# Crystals of three elements: calculated minimum direct gaps

Calculations with PBE in GPAW 26.7.0 supply the minimum direct gaps of the 15 crystals of three elements gathered in the following table. Before these calculations, the structures were relaxed with another method, PBEsol. The mean atomic mass is given by the chemical formula alone and was not calculated.

| crystal | structure | mean atomic mass (u) | minimum direct gap (eV) |
|---|---|---|---|
| SnPbTe2 | R-3m | 145.28 | 0.272 |
| Pb2TeSe | Pmc2_1 | 155.24 | 0.388 |
| Cu4I3Cl | Cm | 83.79 | 0.668 |
| RbMnSb | P4/nmm | 87.39 | 0.706 |
| Zn4TeSe3 | Cm | 78.25 | 0.930 |
| RbAuTe | Pmma | 136.68 | 1.358 |
| ScBiO3 | P3m1 | 60.39 | 1.426 |
| HfGe2N4 | Pm | 54.25 | 1.734 |
| LiScTe2 | R3m | 76.77 | 1.847 |
| AgAsF4 | Cmmm | 43.13 | 1.936 |
| KNaSe | half-Heusler | 47.02 | 2.166 |
| Na3GaO3 | C2/m | 26.67 | 2.663 |
| LuAlO3 | I4/mcm | 49.99 | 4.049 |
| Li8TiO6 | P6_3cm | 13.29 | 4.251 |
| NaPN2 | I-42d | 20.49 | 4.864 |

Where the mean atomic mass is higher, the minimum direct gap is usually smaller. One exception is RbAuTe: its mean atomic mass is higher than that of Cu4I3Cl (136.68 u against 83.79 u), yet its minimum direct gap, 1.358 eV, is larger than that of Cu4I3Cl, 0.668 eV. On average, the minimum direct gap is 3.231 eV for the 3 crystals that contain sodium, against 1.630 eV for the rest.